# Results for crystals that contain carbon: mean nearest-neighbour distance and density of states near the Fermi level

For 14 crystals that contain carbon, the table gives the mean nearest-neighbour distance and density of states near the Fermi level as we calculate them with rSCAN, using VASP 6.6.1. We take the mean atomic mass from the formula, not from the calculations.

| crystal | structure | mean atomic mass (u) | mean nearest-neighbour distance (Å) | DOS within 0.2 eV of the Fermi level (states/eV per atom) |
|---|---|---|---|---|
| MgSc2C2 | P-3m1 | 27.6 | 2.3469 | 0.05 |
| VC | rock salt | 31.5 | 2.0717 | 0.54 |
| Ti4CN | I-4m2 | 36.2 | 2.0733 | 0.48 |
| GeC | rock salt | 42.3 | 2.1660 | 0.39 |
| VMoC2 | P-3m1 | 42.7 | 2.1343 | 0.76 |
| Cr2GeC | P6_3/mmc | 47.2 | 2.1234 | 0.91 |
| NbMoCN | C2 | 53.7 | 2.1823 | 0.15 |
| HfTiC2 | R-3m | 62.6 | 2.2252 | 0.13 |
| WMoC2 | P-3m1 | 76.0 | 2.2024 | 0.32 |
| TiTa3C4 | Pm-3m | 79.8 | 2.2153 | 0.29 |
| Ta2NbC3 | P-3m1 | 81.8 | 2.2262 | 0.31 |
| WC | WC type | 97.9 | 2.2007 | 0.13 |
| GeSnPb3C3 | Pmm2 | 106.1 | 2.3341 | 0.15 |
| W2C | P-31m | 126.6 | 2.0967 | 0.55 |

The mean nearest-neighbour distance is largest for MgSc2C2, at 2.3469 Å, and smallest for VC, at 2.0717 Å. Crystals with a larger mean nearest-neighbour distance mostly have a lower density of states near the Fermi level. The tendency does not hold for Ta2NbC3 and WC. Although Ta2NbC3 has the larger mean nearest-neighbour distance of the two, 2.2262 Å against 2.2007 Å, its density of states near the Fermi level of 0.31 states/eV per atom is higher than the 0.13 states/eV per atom of WC.